Films that contain arsenic: ionisation energy, band gap and electron affinity from calculation

We calculated the ionisation energy, band gap and electron affinity of 6 films that contain arsenic using rev-vdW-DF2 as implemented in VASP 6.6.1. The table below collects the values. The calculations started from structures that had already been relaxed with PBE.

| crystal | crystal structure | film | ionisation energy (eV) | band gap (eV) | electron affinity (eV) |
|---|---|---|---|---|---|
| Al4BiSbAs2(11-20) | R3m | 10.7 Å | 4.87 | 0.4 | 4.477 |
| In2SbAs(100) | Pmn2_1 | 6.8 Å | 4.91 | 0.4 | 4.512 |
| ZnAs(001) | Pbca | 7.6 Å | 4.93 | 0.8 | 4.138 |
| InAs(11-20) | wurtzite | 8.7 Å | 5.25 | 0.9 | 4.353 |
| AlIn2AsP2(11-20) | P3m1 | 10.4 Å | 5.43 | 1.1 | 4.331 |
| Al5As4P(11-20) | R3m | 4.0 Å | 5.85 | 2.0 | 3.862 |

The highest ionisation energy belonged to Al5As4P(11-20) (5.85 eV), the lowest to Al4BiSbAs2(11-20) (4.87 eV). The ionisation energy and the band gap tended to go up together in this table. For the 3 crystals that contain aluminium, the average ionisation energy was 5.38 eV. The remaining crystals averaged 5.03 eV.